Band gap on the k-point mesh and maximum atomic spin moment of crystals of four elements

Listed below are the band gap on the k-point mesh and maximum atomic spin moment of 11 crystals of four elements, as calculated with r2SCAN in VASP 6.6.1. The crystal structures had been relaxed with PBE+U before these calculations. A gap below 0.1 eV counts as zero. The column with the mean atomic mass needs no calculation, since the formula alone determines it.

```
crystal,gap on the k-point mesh (eV),mean atomic mass (u),max. spin moment of an atom (μB)
Li4Ni3SbO8 (R-3m),0.0,28,1.4
V8ZnCu3O16 (C2),0.0,33,1.7
Na3NiPdO4 (Cmcm),0.1,33,0.6
Li2Cr3WO8 (Cmc2_1),0.2,34,2.9
MnCr2Ge2O6 (Pnnm),0.3,36,4.5
Ba3Co2Si4O14 (C2),0.9,38,3.0
FeCu2O2F (P-3m1),0.0,39,4.0
MnAg2Se2O8 (C2/c),0.7,43,4.6
Rb4YCoO5 (Cmcm),1.1,52,2.9
FeNiBi2O8 (Imm2),0.0,55,3.9
Cs2Rb4Mn2O5 (C2/m),0.4,61,4.2
```

Crystals with a larger maximum atomic spin moment mostly have a higher mean atomic mass as well. MnCr2Ge2O6 and Rb4YCoO5 go against this tendency. With a maximum atomic spin moment of 4.5 μB, MnCr2Ge2O6 is above Rb4YCoO5 (2.9 μB), while the mean atomic mass of MnCr2Ge2O6, 36 u, is lower than that of Rb4YCoO5, 52 u. The maximum atomic spin moment is largest for MnAg2Se2O8 (4.6 μB) and smallest for Na3NiPdO4 (0.6 μB).